Below are the surface energy, band gap and work function of 13 films with (010) faces. All values were calculated with r2SCAN in GPAW.

| crystal | crystal structure | film | surface energy (J/m²) | band gap (eV) | work function (eV) |
|---|---|---|---|---|---|
| NiSi(010) | Pmmn | 6.5 Å | 1.77 | 0.00 | 4.905 |
| PdPtSi2(010) | Pmc2_1 | 18.0 Å | 2.07 | 0.00 | 4.792 |
| CoNiGe2(010) | Pmn2_1 | 10.6 Å | 2.42 | 0.00 | 4.773 |
| Al3CoNiCu(010) | Amm2 | 8.2 Å | 1.62 | 0.00 | 4.764 |
| TiMo2S4(010) | C2/m | 6.3 Å | 1.04 | 0.00 | 4.752 |
| W3MoSi8(010) | Cmmm | 7.8 Å | 2.54 | 0.00 | 4.576 |
| NiRuGe2(010) | Pmn2_1 | 11.2 Å | 2.43 | 0.00 | 4.521 |
| GaIn2Sb2As(010) | Imm2 | 11.4 Å | 0.29 | 0.00 | 4.372 |
| Ta2MoCN2(010) | Amm2 | 4.5 Å | 3.57 | 0.00 | 4.355 |
| Mo2Si3Ge(010) | Amm2 | 4.6 Å | 2.04 | 0.00 | 4.247 |
| TaWSi(010) | Ima2 | 12.0 Å | 3.18 | 0.00 | 3.866 |
| HfNb2MoC4(010) | C2/m | 7.9 Å | 3.10 | 0.00 | 3.689 |
| Ti2NbCN2(010) | Imm2 | 8.6 Å | 1.60 | 0.00 | 2.967 |

In this set, the surface energy did not follow the work function in any recognisable pattern.